**Table of ionisation energy, band gap and electron affinity for films with (100) faces**

The table below gives the ionisation energy, band gap and electron affinity of 11 films with (100) faces, calculated with PW91 in VASP 6.6.1. The calculations used crystal structures that had previously been relaxed with PBEsol.

```json
[
  {"crystal": "Sr2Ca2SiGe(100)", "crystal structure": "Pmn2_1", "film": "9.8 Å", "ionisation energy (eV)": 2.88, "band gap (eV)": 0.3, "electron affinity (eV)": 2.629},
  {"crystal": "Sc2AlN3(100)", "crystal structure": "Cmc2_1", "film": "10.6 Å", "ionisation energy (eV)": 2.75, "band gap (eV)": 0.9, "electron affinity (eV)": 1.871},
  {"crystal": "In3SbP2(100)", "crystal structure": "I-4m2", "film": "4.3 Å", "ionisation energy (eV)": 4.74, "band gap (eV)": 1.1, "electron affinity (eV)": 3.680},
  {"crystal": "MgHg2SeS2(100)", "crystal structure": "I-4m2", "film": "6.3 Å", "ionisation energy (eV)": 5.45, "band gap (eV)": 1.1, "electron affinity (eV)": 4.374},
  {"crystal": "GaIn2As3(100)", "crystal structure": "I-4m2", "film": "4.2 Å", "ionisation energy (eV)": 5.07, "band gap (eV)": 1.1, "electron affinity (eV)": 3.931},
  {"crystal": "AlB2N3(100)", "crystal structure": "I-4m2", "film": "6.8 Å", "ionisation energy (eV)": 5.38, "band gap (eV)": 1.4, "electron affinity (eV)": 4.018},
  {"crystal": "LiAlBr4(100)", "crystal structure": "Cmmm", "film": "8.4 Å", "ionisation energy (eV)": 6.18, "band gap (eV)": 1.5, "electron affinity (eV)": 4.682},
  {"crystal": "HfTiO4(100)", "crystal structure": "C2/m", "film": "10.0 Å", "ionisation energy (eV)": 6.06, "band gap (eV)": 2.0, "electron affinity (eV)": 4.077},
  {"crystal": "SiO2(100)", "crystal structure": "P4_12_12", "film": "10.1 Å", "ionisation energy (eV)": 7.82, "band gap (eV)": 2.6, "electron affinity (eV)": 5.253},
  {"crystal": "TiO2(100)", "crystal structure": "rutile", "film": "4.6 Å", "ionisation energy (eV)": 8.06, "band gap (eV)": 3.3, "electron affinity (eV)": 4.795},
  {"crystal": "Sc2O3(100)", "crystal structure": "C2/m", "film": "22.6 Å", "ionisation energy (eV)": 6.56, "band gap (eV)": 3.8, "electron affinity (eV)": 2.768}
]
```

The band gap and the ionisation energy tend to rise together: crystals with a larger band gap mostly show a higher ionisation energy. This does not hold for Sc2AlN3(100) and Sr2Ca2SiGe(100). The band gap of Sc2AlN3(100) is larger, at 0.9 eV against 0.3 eV, but its ionisation energy is lower, at 2.75 eV against 2.88 eV. Of the crystals in the table, 4 contain oxygen. Their mean band gap is 2.9 eV, while that of the others is 1.1 eV.